Table of change in volume per atom, substitution energy and distance to the site's neighbours for copper-doped crystals

SevenNet-l3i5 calculations in SevenNet gave the change in volume per atom, substitution energy and distance to the site's neighbours listed here for 10 copper-doped crystals.

| crystal | crystal structure | defect | change in volume (%) | substitution energy (eV) | mean distance to neighbours (Å) |
|---|---|---|---|---|---|
| Cd2SeS | P3m1 | Cu-doped, −2.4% biaxial strain in the (0001) plane, cell of 36 atoms | −1.143 | 1.033 | 2.391 |
| Ta6AgAu | Pm-3 | Cu-doped, cell of 32 atoms | −0.827 | −0.740 | 2.850 |
| MgZnSe2 | R-3m | Cu-doped, cell of 28 atoms | −0.786 | 1.136 | 2.649 |
| Zn2CdTe3 | P6_3mc | Cu-doped, cell of 36 atoms | −0.612 | 0.965 | 2.623 |
| MnZnNi6 | P4/mmm | Cu-doped, cell of 32 atoms | −0.259 | 0.694 | 2.511 |
| LiGa2Pd | Heusler | Cu-doped, cell of 32 atoms | −0.248 | 1.375 | 2.669 |
| ZnGa2O4 | spinel | Cu-doped, cell of 28 atoms | −0.123 | 2.694 | 2.000 |
| LiPd7 | Fm-3m | Cu-doped, cell of 32 atoms | −0.079 | 1.000 | 2.753 |
| CaSe | rock salt | Cu-doped, cell of 32 atoms | 0.349 | 4.497 | 2.821 |
| MgNi4S8 | R-3m | Cu-doped, cell of 26 atoms | 1.830 | 0.451 | 2.378 |

Cu-doped CaSe has the highest substitution energy in the table, 4.497 eV, and Cu-doped Ta6AgAu the lowest substitution energy, −0.740 eV. There is no clear link between change in volume per atom and substitution energy here. The substitution energy averages 2.222 eV among the 3 crystals that contain selenium and 0.920 eV among the rest. The defects are neutral, and their energies are for atoms exchanged with the pure elements.